A look at work function and density of states near the Fermi level in films with (11-20) faces

The table below lists the work function and density of states near the Fermi level of 9 films with (11-20) faces, all calculated with PBE in CP2K 2026.2. Structural relaxation was done beforehand, with LDA.

| crystal | crystal structure | film | work function (eV) | DOS within 0.2 eV of the Fermi level (states/eV per atom) |
|---|---|---|---|---|
| YTaC2(11-20) | R-3m | 8.1 Å | 3.41 | 0.30 |
| Ba3Sr2Si10(11-20) | – | 10 Å, Sr at the surface | 3.69 | 0.33 |
| WMo2C3(11-20) | P-6m2 | 4.3 Å | 4.17 | 0.67 |
| TaNbC2(11-20) | P-6m2 | 7.5 Å | 3.88 | 0.40 |
| TiTaNbC3(11-20) | P3m1 | 9.3 Å | 3.85 | 0.36 |
| GeSn(11-20) | NiAs type | 9.7 Å | 4.45 | 0.52 |
| Hf3TiC4(11-20) | R-3m | 8.0 Å | 3.71 | 0.40 |
| VBC(11-20) | P-6m2 | 5.5 Å | 5.05 | 0.57 |
| NbW2CN2(11-20) | P-6m2 | 8.7 Å | 4.56 | 0.37 |

WMo2C3(11-20) tops the list for density of states near the Fermi level with 0.67 states/eV per atom, while YTaC2(11-20) comes last with 0.30 states/eV per atom. Where the work function is larger, the density of states near the Fermi level is mostly higher too. Not every pair fits. With a work function of 4.56 eV, NbW2CN2(11-20) is ahead of WMo2C3(11-20) at 4.17 eV, but its density of states near the Fermi level of 0.37 states/eV per atom is lower than the 0.67 states/eV per atom of WMo2C3(11-20). For density of states near the Fermi level, the 3 crystals that contain tantalum average 0.35 states/eV per atom, against 0.48 states/eV per atom for the others.